Density and elastic constant C11 for a set of crystals of space group P3m1

The table below lists the density and elastic constant C11 of 7 crystals of space group P3m1, all calculated at the PET-OMat-S level with UPET 0.3.1.

| crystal | density (g/cm³) | C11 (GPa) |
|---|---|---|
| MgCd5Te4Se2 | 5.132 | 55.36 |
| HfSiGe2 | 5.832 | 72.75 |
| Mg4WSiO8 | 4.445 | 110.69 |
| Si3Ge2C | 3.769 | 146.02 |
| Ni2AgRh | 10.092 | 265.83 |
| Ni5Pt3Si4 | 10.743 | 294.83 |
| HfMoN2 | 11.336 | 404.55 |

Taken as a whole, the table shows the density increasing with the elastic constant C11, albeit not in every case. Compare Si3Ge2C with MgCd5Te4Se2: the elastic constant C11 is higher for Si3Ge2C (146.02 GPa, against 55.36 GPa), whereas the density is lower (3.769 g/cm³, against 5.132 g/cm³). No crystal in the table exceeds HfMoN2 in density (11.336 g/cm³), and none falls below Si3Ge2C (3.769 g/cm³).